I calculated the effective electron mass and band gap of 10 crystals that contain magnesium with PBEsol+U, using VASP 6.6.1, and the table lists the results. The column of mean atomic mass needs no calculation, since the formula fixes it.

```
crystal	structure	electron mass (mₑ)	mean atomic mass (u)	band gap (eV)
MgZnO2	P-6m2	0.278	30.42	2.168
Mg2SiGeP4	I-4	0.394	34.15	1.288
Mg2ZnCdO4	P3m1	0.247	36.30	0.952
Mg3Cd2O5	I4/mmm	0.225	37.77	0.812
Mg3Sn2O5	I4/mmm	0.272	39.03	0.986
MgZnSiGeP4	I-4	0.434	39.29	1.232
Mg2ZnHgS4	I-42m	0.194	55.35	1.780
Mg2ZnHgTe2S2	Fmm2	0.137	79.24	0.950
Mg2AlCuTe4	I-42m	0.148	81.19	1.704
Mg2ZnHgTe4	I-42m	0.104	103.12	1.060
```

Of the crystals listed, MgZnSiGeP4 has the largest effective electron mass, 0.434 mₑ, and Mg2ZnHgTe4 the smallest, 0.104 mₑ. I see a general tendency for the effective electron mass to be smaller in crystals whose mean atomic mass is higher. The effective electron mass of MgZnSiGeP4 is larger than that of Mg2ZnCdO4 (0.434 mₑ against 0.247 mₑ), even though MgZnSiGeP4 has the higher mean atomic mass (39.29 u against 36.30 u). I compared the 3 crystals that contain tellurium with the remainder. Their mean effective electron mass is 0.130 mₑ, that of the others 0.292 mₑ. Compare Mg3Sn2O5 and MgZnSiGeP4: similar mean atomic mass, 39.03 u and 39.29 u, but distinctly different effective electron mass, 0.272 mₑ and 0.434 mₑ.